For 17 crystals that contain phosphorus, band gap and effective electron mass were calculated with PBE, using VASP. The results are collected below.

| crystal | structure | band gap (eV) | electron mass (mₑ) |
|---|---|---|---|
| GaIn5P6 | P31m | 0.59 | 0.05 |
| Al5GaSb5P | Pm | 0.44 | 0.11 |
| Ga6PN5 | P31m | 1.17 | 0.14 |
| GaCuPCl | I2_12_12_1 | 0.89 | 0.19 |
| Al6GaBP8 | P-42m | 1.29 | 0.23 |
| K4ZnAsP | R3m | 0.82 | 0.25 |
| Al4SbAsP2 | Amm2 | 0.51 | 0.29 |
| Ga2BP3 | Pm | 0.74 | 0.31 |
| B3PN2 | Imm2 | 0.72 | 0.33 |
| K2Zn3P2Cl2 | Ima2 | 2.22 | 0.33 |
| KSn3P3 | Pnma | 1.07 | 0.33 |
| Al6GaP7 | R3m | 1.55 | 0.35 |
| Sr3GaPO7 | P6_3mc | 3.03 | 0.46 |
| Li2TaPO6 | P4/m | 1.84 | 0.51 |
| La2ZnP2Te | P-6m2 | 1.23 | 0.61 |
| Bi3PO7 | P-1 | 2.17 | 0.67 |
| CsP4F13 | I-4 | 4.64 | 5.28 |

For most crystals, the larger the band gap, the larger the effective electron mass. The trend does not always hold. Ga6PN5 has a larger band gap than B3PN2 (1.17 eV against 0.72 eV), yet its effective electron mass is smaller: 0.14 mₑ compared with 0.33 mₑ.